# Calculated minimum direct gap and effective electron mass for single layers that contain sulfur

This table holds calculated minimum direct gap and effective electron mass for 14 single layers that contain sulfur. The method was LDA, and the program SIESTA 5.4.2. Before these calculations, the structures were relaxed with PBE+D3(BJ), which is not the method used here.

\begin{tabular}{lrr}
\hline
crystal & minimum direct gap (eV) & electron mass (mₑ) \\
\hline
HfS2 & 1.87 & 0.396 \\
Hf4TiS10 & 0.54 & 0.534 \\
WMo2Se3S3 & 1.69 & 0.549 \\
Hf2TiSnS8 & 0.78 & 0.328 \\
BiSbS3 & 1.30 & 0.257 \\
MoSeS & 1.67 & 0.538 \\
WMoSeS3 & 1.70 & 0.459 \\
W3MoS8 & 1.87 & 0.395 \\
Bi2S2O & 0.87 & 0.123 \\
In4Se3S & 1.73 & 0.187 \\
Hf2SeS3 & 0.79 & 0.365 \\
GaIn3Se3S & 1.69 & 0.175 \\
Ga5InSe4S2 & 2.10 & 0.169 \\
VReTeS3 & 1.04 & 0.542 \\
\hline
\end{tabular}

The largest minimum direct gap in the table is that of Ga5InSe4S2, at 2.10 eV, and the smallest is that of Hf4TiS10, at 0.54 eV. The effective electron mass does not follow the minimum direct gap in any evident way here. The minimum direct gap of MoSeS is 1.67 eV and that of GaIn3Se3S is 1.69 eV, almost equal. Their effective electron mass, however, differs clearly: 0.538 mₑ against 0.175 mₑ.